**Calculated mean nearest-neighbour distance, electron affinity and minimum direct gap for films that contain aluminium**

The table lists the mean nearest-neighbour distance, electron affinity and minimum direct gap of 17 films that contain aluminium. All values were calculated with r2SCAN in the unnamed plane-wave code.

```
crystal	crystal structure	film	mean nearest-neighbour distance (Å)	electron affinity (eV)	minimum direct gap (eV)
AlN(10-10)	wurtzite	16.2 Å	1.85	2.532	3.39
Al5GaN6(10-10)	P31m	9.4 Å	1.84	2.642	3.36
ScAlIn2N4(010)	Cm	3.4 Å	1.90	2.818	2.10
ZnAlNO(100)	Pca2_1	5.5 Å	1.78	3.059	2.55
Al2In2P3N(11-20)	P3m1	3.8 Å	2.20	3.420	2.39
Al2PN(11-20)	P3m1	7.0 Å	1.96	3.512	1.97
YAlInN3(11-20)	P3m1	6.5 Å	2.03	3.651	0.25
AlAs(10-10)	wurtzite	10.4 Å	2.41	3.679	2.10
GaAlP2(010)	Pmc2_1	13.3 Å	2.33	3.688	1.95
AlGaAsN(11-20)	P3m1	7.0 Å	2.00	3.761	1.33
AlAgO2(10-10)	P6_3/mmc	7.5 Å	1.93	3.817	2.56
AlInO3(10-10)	P6_3/mmc	8.5 Å	1.90	3.928	2.11
Al2GaP3(11-20)	P3m1	7.7 Å	2.33	4.200	1.84
Al2GaInSbAs3(010)	Cm	6.2 Å	2.49	4.712	0.73
AlGaIn2P4(010)	Cm	6.1 Å	2.39	4.732	0.94
AlGa3As2P2(010)	Cm	5.9 Å	2.37	4.898	0.76
Al4GaAs5(010)	Cm	6.0 Å	2.44	4.924	0.91
```

The minimum direct gap is largest for AlN(10-10) and smallest for YAlInN3(11-20). The values are 3.39 eV and 0.25 eV. Crystals with a larger minimum direct gap mostly have a smaller mean nearest-neighbour distance. There are exceptions.

Compare AlAs(10-10) and YAlInN3(11-20). AlAs(10-10) has the larger minimum direct gap, 2.10 eV against 0.25 eV. But its mean nearest-neighbour distance is larger, 2.41 Å against 2.03 Å. Likewise, Al2In2P3N(11-20) has a larger minimum direct gap than Al2PN(11-20), 2.39 eV against 1.97 eV, but a larger mean nearest-neighbour distance, 2.20 Å against 1.96 Å. Compare AlAs(10-10) (minimum direct gap 2.10 eV, mean nearest-neighbour distance 2.41 Å) with AlInO3(10-10) (minimum direct gap 2.11 eV, mean nearest-neighbour distance 1.90 Å). The minimum direct gap is close, the mean nearest-neighbour distance is clearly different. The 5 crystals that contain arsenic have a mean minimum direct gap of 1.17 eV. The others have a mean of 2.12 eV.